## Calculated band gaps for crystals of space group C2/m that contain oxygen

I ran PBE calculations in VASP for 16 crystals of space group C2/m that contain oxygen, and the table gives the resulting band gaps. Before these runs, the structures had already been relaxed with PBEsol. The mean atomic mass was not a result of the calculations but followed from the formula.

| crystal | mean atomic mass (u) | band gap (eV) |
|---|---|---|
| Al8TeSe3O8 | 35.42 | 0.00 |
| TaNb3O8 | 48.97 | 0.00 |
| Zr6Al2CO | 62.93 | 0.00 |
| Sr4RhSbO8 | 50.22 | 0.00 |
| LiGaCo2O4 | 32.32 | 0.00 |
| GaIn2Cu3O6 | 48.83 | 0.55 |
| Sn2OF5 | 43.55 | 1.91 |
| HfTi3O8 | 37.51 | 1.97 |
| MgZnO2 | 30.42 | 2.23 |
| SnSiO4 | 35.13 | 2.24 |
| MgV2O6 | 24.69 | 2.54 |
| Sr2CaTeO6 | 43.89 | 3.61 |
| Al4GeO8 | 23.73 | 3.85 |
| Al2O3 | 20.39 | 4.54 |
| MgSiO3 | 20.08 | 4.60 |
| Mg2P2O7 | 20.23 | 5.51 |

With almost equal mean atomic mass, 35.42 u for Al8TeSe3O8 and 35.13 u for SnSiO4, the two still differed clearly in band gap, 0.00 eV against 2.24 eV. There was a general tendency for a higher mean atomic mass to go with a smaller band gap. Sr2CaTeO6 and LiGaCo2O4 did not fit this. The mean atomic mass of Sr2CaTeO6 was higher (43.89 u against 32.32 u), but its band gap was larger, 3.61 eV against 0.00 eV.